# Results for crystals that contain tin: volume per atom and density

We calculated the volume per atom and density of 16 crystals that contain tin with PET-MAD-S 1.6, running UPET 0.3.1, and the values are set out in the table below.

```
crystal                volume per atom (Å³)  density (g/cm³)
Si21Ge2Sn (Cmm2)                     22.084              2.7
SiGe2Sn (Cm)                         25.001              4.8
Ge7Sn (Pmm2)                         24.465              5.3
SnPF (P-6m2)                         16.585              5.6
Ti2SiSn (Pmn2_1)                     17.677              5.7
GeSnC4 (P3m1)                        11.416              5.8
Sn2Sb2Te4Se (Cm)                     33.254              5.9
Zn2GeSnO6 (C2/m)                     11.332              6.1
Zr3SnO8 (I-42m)                      11.404              6.3
Ge2SnN4 (R3m)                        11.019              6.9
HgSn2Te2Se (P-3m1)                   29.379              7.3
Sn3N4 (Fd-3m)                        13.178              7.4
Mg2PtSn (P6_3/mmc)                   19.508              7.7
MgAuSn (half-Heusler)                22.286              8.4
SnBiF (P-6m2)                        21.779              8.8
RhSn (P2_13)                         17.062             10.8
```

In this table, knowing the volume per atom of a crystal said little about its density. The densities reported here were calculated by dividing the mean atomic mass, in u, by the volume per atom, in Å³, and multiplying by 1.6605 to arrive at g/cm³. Among the crystals of the table, RhSn had the highest density, at 10.8 g/cm³, and Si21Ge2Sn the lowest, at 2.7 g/cm³. The crystals Si21Ge2Sn and SnBiF had nearly the same volume per atom, 22.084 Å³ and 21.779 Å³, but clearly different values of the density: 2.7 g/cm³ and 8.8 g/cm³. The 3 crystals that contain silicon had a mean density of 4.4 g/cm³, the others one of 7.1 g/cm³.